The following table gives 11 crystals of two elements together with their band gaps, as obtained from HSE03 calculations run in VASP. Keep in mind that a different method, PBEsol, was used to relax the crystal structures before these calculations were done. The mean atomic mass in the table is not a calculated result. It follows directly from the chemical formula.

```
crystal             mean atomic mass (u)  band gap (eV)
ZnTe (rock salt)                    96.5           0.00
ZnSe (rock salt)                    72.2           0.00
AgCl (rock salt)                    71.7           2.16
HfO2 (rutile)                       70.2           5.28
HgH2 (rutile)                       67.5           2.32
MgSe (wurtzite)                     51.6           3.44
AlAs (zinc blende)                  51.0           1.95
Na3Sb (P6_3/mmc)                    47.7           0.91
CaF2 (fluorite)                     26.0           9.21
Si3N4 (Fd-3m)                       20.0           4.49
BN (wurtzite)                       12.4           6.26
```

The mean atomic mass runs against the band gap here. In most pairs of crystals, the one with the larger band gap has the lower mean atomic mass. HfO2 and Na3Sb are an example that does not fit. Although the band gap of HfO2 is larger (5.28 eV, versus 0.91 eV for Na3Sb), its mean atomic mass is higher (70.2 u, versus 47.7 u).